Mean nearest-neighbour distance, minimum direct gap and energy above the bulk of sheets that contain scandium

This table gives calculated mean nearest-neighbour distance, minimum direct gap and energy above the bulk of 14 sheets that contain scandium. The calculations were done with rev-vdW-DF2 in VASP.

```
crystal	form	mean nearest-neighbour distance (Å)	minimum direct gap (eV)	energy above the bulk (J/m²)
ScGe2SbS5	single layer	2.64	0.9	0.367
ScGe2SbSe5	single layer	2.76	0.8	0.398
Sc4Te5Se	single layer	2.80	0.5	0.343
Sc2TeSe2	3 layers	2.74	0.8	0.327
Sc2Te2Se	single layer	2.83	0.9	0.356
ScGeBiTe4	single layer	2.96	0.9	0.411
ScSbSe3	single layer	2.73	1.4	0.377
ScSiTe3	single layer	2.57	1.0	0.298
ScInSe3	single layer	2.60	0.7	0.355
Sc2BiSbTe6	single layer	2.94	1.2	0.401
Sc2Ge2Se5	single layer	2.72	1.0	0.287
Sc2Ge2S5	single layer	2.60	1.1	0.286
ScSb3Te2Se4	single layer	2.82	1.1	0.374
ScSnSbTe4	single layer	3.00	0.6	0.408
```

At 1.4 eV, the minimum direct gap of ScSbSe3 is the largest in the table. At 0.5 eV, that of Sc4Te5Se is the smallest. No consistent trend connects the mean nearest-neighbour distances to the minimum direct gaps in this set.